Minimum optical phonon frequency and band gap of crystals that contain fluorine

SIESTA 5.4.2 calculations with LDA supplied the minimum optical phonon frequency and band gap of the 13 crystals that contain fluorine tabulated below.

\begin{tabular}{lrrr}
\hline
crystal & structure & min. optical phonon at Γ (cm⁻¹) & band gap (eV) \\
\hline
WPF & P-6m2 & -322.89 & 0.00 \\
LiZnF3 & Pnma & -83.60 & 4.41 \\
Zn2PF & P-6m2 & -59.71 & 0.00 \\
MgHfF6 & R-3 & -52.49 & 7.53 \\
MgCdF4 & Cmmm & -39.45 & 4.02 \\
Sr2AsF & P4/mmm & -26.34 & 0.00 \\
CsBrF & I4/mmm & 37.45 & 2.36 \\
NiF2 & rutile & 38.49 & 0.73 \\
CoF2 & rutile & 42.84 & 0.00 \\
PdF2 & rutile & 48.59 & 0.00 \\
MgF2 & rutile & 55.82 & 6.88 \\
RbAgF3 & cubic perovskite & 78.13 & 0.00 \\
ZnTlF3 & cubic perovskite & 85.51 & 3.77 \\
\hline
\end{tabular}

Of the crystals listed, ZnTlF3 has the highest minimum optical phonon frequency, 85.51 cm⁻¹, and WPF the lowest, -322.89 cm⁻¹. Sorting the table by minimum optical phonon frequency does not bring the band gaps into any clear order.

Where a phonon frequency in the table is negative, it should be read as imaginary. The structure in that case is not stable in this form.